The table below lists the change in volume per atom, distance to the site's neighbours and substitution energy of 10 titanium-doped crystals, calculated with SevenNet-0 in SevenNet.

\begin{tabular}{lrrrrr}
\hline
crystal & crystal structure & defect & change in volume (\%) & mean distance to neighbours (Å) & substitution energy (eV) \\
\hline
ZrHfSi2O8 & I-4m2 & Ti-doped, cell of 36 atoms & 2.095 & 1.7924 & 0.1 \\
Ga2InP3 & P3m1 & Ti-doped, cell of 24 atoms & 0.656 & 2.4004 & -0.3 \\
WSi2 & I4/mmm & Ti-doped, cell of 27 atoms & 0.317 & 2.6332 & -0.5 \\
WMo2 & CdI2 type & Ti-doped, cell of 27 atoms & 0.156 & 2.7725 & -0.6 \\
TaV2 & cubic Laves & Ti-doped, cell of 24 atoms & -0.246 & 2.9813 & 0.3 \\
NbN & WC type & Ti-doped, cell of 36 atoms & -0.534 & 2.1972 & -1.2 \\
Ta3Ru5B2 & P4/mbm & Ti-doped, cell of 40 atoms & -0.680 & 2.6201 & -1.0 \\
GaInSbAs & R3m & Ti-doped, cell of 28 atoms & -1.334 & 2.5457 & -0.2 \\
YInN2 & Imm2 & Ti-doped, cell of 32 atoms & -1.967 & 2.2328 & 1.0 \\
YSc2N3 & Pmmm & Ti-doped, cell of 24 atoms & -4.092 & 2.1844 & -0.3 \\
\hline
\end{tabular}

The highest substitution energy in the table is found for Ti-doped YInN2 (1.0 eV), and the lowest substitution energy for Ti-doped NbN (−1.2 eV). No clear relation between substitution energy and distance to the site's neighbours is seen in this table.